**Computed band gap, volume per atom and effective electron mass for crystals that contain chlorine**

The band gap, volume per atom and effective electron mass in this table rest on calculations with optB88-vdW in CP2K 2026.2 and cover 9 crystals that contain chlorine.

| crystal | band gap (eV) | volume per atom (Å³) | electron mass (mₑ) |
|---|---|---|---|
| CsSnI2Cl (P4/mmm) | 0.60 | 44.734 | 0.1 |
| CuBiTeCl2 (Cmcm) | 1.17 | 26.690 | 0.3 |
| Ti2BrN2Cl (Pmm2) | 0.65 | 17.611 | 0.4 |
| Cs2SnBr2Cl4 (I4/mmm) | 1.48 | 32.552 | 0.4 |
| GaInAsCl (R3m) | 0.98 | 29.919 | 0.5 |
| RbAuCl4 (P2_1/c) | 1.03 | 29.178 | 0.9 |
| AlCl3 (C2/m) | 4.99 | 22.137 | 1.2 |
| Cs2NaLaCl6 (Fm-3m) | 5.12 | 32.856 | 1.8 |
| Cs2NaYCl6 (Fm-3m) | 5.09 | 30.465 | 2.1 |

No clear pattern connects the volumes per atom in this table with the band gaps. Compare GaInAsCl and Cs2NaYCl6. Their volumes per atom almost agree, 29.919 Å³ against 30.465 Å³, but their band gaps differ clearly, 0.98 eV against 5.09 eV. The 4 crystals that contain caesium have a mean volume per atom of 35.152 Å³, the others a mean of 25.107 Å³.